Calculated transverse speed of sound, birefringence and Poisson's ratio for crystals that contain tin

Using VASP 6.6.1 with PBE, the transverse speed of sound, birefringence and Poisson's ratio of 12 crystals that contain tin were calculated, and they are listed in the following table.

| crystal | transverse speed of sound (km/s) | birefringence, extraordinary less ordinary index | Poisson's ratio |
|---|---|---|---|
| Mg4SnN4 (P-43m) | 4.5 | 0.0000 | 0.21 |
| SnC (zinc blende) | 3.6 | 0.0000 | 0.22 |
| Ba4TiSn3O12 (Im-3m) | 3.7 | 0.0000 | 0.23 |
| Ba2TiSnO6 (P4/mmm) | 3.8 | 0.0396 | 0.23 |
| BaCaSn2O6 (Fm-3m) | 3.8 | 0.0000 | 0.24 |
| HfAl2SnO6 (P4/mmm) | 4.0 | -0.1767 | 0.25 |
| MgZnSiSnO6 (R3) | 3.4 | -0.0940 | 0.25 |
| CaSnO3 (cubic perovskite) | 4.0 | 0.0000 | 0.27 |
| Zr2SnPbO6 (P4/mmm) | 3.3 | 0.0020 | 0.30 |
| Sc2SnPbO6 (R-3) | 3.1 | -0.1901 | 0.30 |
| TiSnPb2O6 (P4mm) | 2.0 | -0.0970 | 0.32 |
| TiSnO4 (I-4m2) | 3.1 | -0.0737 | 0.37 |

Crystals with a higher Poisson's ratio mostly have a lower transverse speed of sound. HfAl2SnO6 and SnC break the pattern. The Poisson's ratio is 0.25 for HfAl2SnO6 and 0.22 for SnC, yet the transverse speed of sound of HfAl2SnO6, 4.0 km/s, is higher than the 3.6 km/s of SnC.

Likewise, CaSnO3 has a higher Poisson's ratio than Ba4TiSn3O12 (0.27 and 0.23), while its transverse speed of sound is higher, with 4.0 km/s compared with 3.7 km/s. The highest Poisson's ratio belongs to TiSnO4, at 0.37, while Mg4SnN4 has the lowest, at 0.21. On average, the Poisson's ratio is 0.31 for the 3 crystals that contain lead and 0.25 for the rest.